## Volumes per atom of crystals of space group Cmcm

Listed here are 12 crystals of space group Cmcm together with their volumes per atom. The calculations used PET-OMAD-S as implemented in UPET 0.3.1. The mean atomic mass follows directly from each formula and is not a result of the calculations.

```
crystal   mean atomic mass (u)  volume per atom (Å³)
NaBr                     51.45                 27.72
K2AgP                    54.26                 27.27
NbSi                     60.50                 15.15
Na2Li                    17.64                 30.89
NbSi2                    49.69                 14.63
Re3B                    142.36                 12.21
Mg2Cd                    53.67                 20.88
Al2O3                    20.39                  8.19
Pd3Mo2                  102.23                 14.66
Co2NiSi6                 38.34                 12.59
ScZrBC2                  34.20                 11.53
TiNb2N3                  45.95                 10.07
```

Across these crystals, knowing the mean atomic mass says little about the volume per atom. Of all entries, Na2Li has the largest volume per atom (30.89 Å³) and Al2O3 the smallest (8.19 Å³).